For 12 zinc-doped crystals, we calculated the maximum atomic spin moment, distance to the site's neighbours and density of states near the Fermi level with PBEsol in the unnamed plane-wave code, and the results are collected below.

```
crystal     crystal structure                      defect  max. spin moment of an atom (μB)  mean distance to neighbours (Å)  DOS within 0.4 eV of the Fermi level (states/eV per atom)
TiAu2                  I4/mmm  Zn-doped, cell of 27 atoms                             0.327                           2.7800                                                        0.7
Al2CoAg                P4/mmm  Zn-doped, cell of 32 atoms                             0.512                           2.5044                                                        0.4
Ni                        fcc  Zn-doped, cell of 27 atoms                             0.689                           2.4673                                                        1.5
Fe2O3                    R-3c  Zn-doped, cell of 40 atoms                             1.020                           2.0388                                                        0.7
FeHO2                  Pmn2_1  Zn-doped, cell of 32 atoms                             1.046                           2.0303                                                        0.5
Zr2GaFe3             P6_3/mmc  Zn-doped, cell of 36 atoms                             1.483                           2.4995                                                        0.7
In4Co7Au                 P2/m  Zn-doped, cell of 24 atoms                             1.915                           2.7132                                                        1.2
GaFe3              Cu3Au type  Zn-doped, cell of 32 atoms                             2.347                           2.5390                                                        0.7
MnCrAs                 P4/nmm  Zn-doped, cell of 24 atoms                             2.801                           2.6171                                                        0.9
MnFeCoNi5              P4/mmm  Zn-doped, cell of 32 atoms                             3.015                           2.4947                                                        0.9
MnFeNi6                 Fm-3m  Zn-doped, cell of 32 atoms                             3.077                           2.5055                                                        0.8
Li4FeCuCl8               C2/m  Zn-doped, cell of 28 atoms                             3.464                           2.4485                                                        0.3
```

The maximum atomic spin moment is largest for Zn-doped Li4FeCuCl8 and smallest for Zn-doped TiAu2, at 3.464 μB and 0.327 μB respectively. There is no clear trend linking the density of states near the Fermi level to the maximum atomic spin moment in this set. The mean maximum atomic spin moment is 2.964 μB for the 3 crystals that contain manganese and 1.423 μB for all the others.